Crystals that contain aluminium: Debye temperature, elastic constant C13 and volume per atom

This table contains calculated values of Debye temperature, elastic constant C13 and volume per atom for 9 crystals that contain aluminium. All calculations were done in UPET using PET-MAD-S 1.6+D3(BJ).

| crystal | elastic Debye temperature (K) | C13 (GPa) | volume per atom (Å³) |
|---|---|---|---|
| AlInO3 (R32) | 620 | 123.3 | 10.449 |
| Sc4AlN5 (I4/mmm) | 960 | 101.5 | 10.608 |
| AlGa4As5 (I-4) | 334 | 49.7 | 22.469 |
| Al2SbAs (P-4m2) | 322 | 44.8 | 25.727 |
| Al5Sb4As (I-4) | 294 | 42.0 | 27.659 |
| AlGa4Sb5 (I-4) | 249 | 39.2 | 28.550 |
| Al2AsP (R3m) | 447 | 37.0 | 21.380 |
| AlGa3In3As7 (R3m) | 282 | 33.5 | 24.843 |
| AlSb (wurtzite) | 272 | 26.5 | 29.092 |

The highest elastic constant C13 in the table is that of AlInO3, 123.3 GPa, and the lowest is that of AlSb, 26.5 GPa. There is a tendency for the elastic constant C13 to be higher in crystals whose Debye temperature is higher.

The trend is broken by Al2AsP and Al2SbAs. With 447 K, Al2AsP has a higher Debye temperature than Al2SbAs with 322 K, but the elastic constant C13 of Al2AsP (37.0 GPa) is lower than that of Al2SbAs (44.8 GPa). AlGa3In3As7 and AlGa4Sb5 also deviate from the trend: AlGa3In3As7 has the higher Debye temperature (282 K against 249 K), but its elastic constant C13 is lower (33.5 GPa against 39.2 GPa). Of the crystals in the table, 5 contain arsenic. Their mean elastic constant C13 is 41.4 GPa, while that of the others is 72.6 GPa.